### Minimum optical phonon frequency, elastic constant C12, Young's modulus and elastic constant C11 for a set of crystals of space group Fm-3m

For 10 crystals of space group Fm-3m, the minimum optical phonon frequency, elastic constant C12, Young's modulus and elastic constant C11 were calculated with MACE-MPA-0, using MACE 0.3.16, and are given in the following table.

```
crystal    min. optical phonon at Γ (cm⁻¹)  C12 (GPa)  Young's modulus (GPa)  C11 (GPa)
Sr2TiGeO6                               32        104                    274      295.6
Ba2ZrTiS6                              −88         36                     85      116.9
ZrTaPb2O6                             −112        102                    146      253.1
NaTa2BiO6                              −93        109                    192      358.9
Cd2MoSiO6                             −249        162                    135      265.5
Cs2TaNbO6                             −308         94                    263      310.5
La2MnGa6                                73         20                    101      140.4
BaCaSn2O6                             −194         80                    213      268.4
Ba2TiPbO6                               47         83                    184      226.8
K2HfRuO6                               144         71                    210      310.3
```

The elastic constant C11 and the Young's modulus tend to rise together across the table. An exception is NaTa2BiO6 compared with Sr2TiGeO6. Although NaTa2BiO6 has the higher elastic constant C11, 358.9 GPa against 295.6 GPa, its Young's modulus of 192 GPa is lower than the 274 GPa of Sr2TiGeO6. Another case of this kind concerns Cd2MoSiO6 and Ba2TiPbO6. Although the elastic constant C11 of Cd2MoSiO6 (265.5 GPa) is higher than that of Ba2TiPbO6 (226.8 GPa), the Young's modulus of Cd2MoSiO6, 135 GPa, is lower than the 184 GPa found for Ba2TiPbO6. With almost equal elastic constant C11, at 265.5 GPa for Cd2MoSiO6 and 268.4 GPa for BaCaSn2O6, the two crystals differ distinctly in Young's modulus, at 135 GPa and 213 GPa respectively.

Following the usual convention, an imaginary frequency is entered in the table as a negative number, and any such entry indicates that the structure in this form is not stable. Calculations of this kind do not establish whether all of these crystals can be made. Some of them exist only on paper.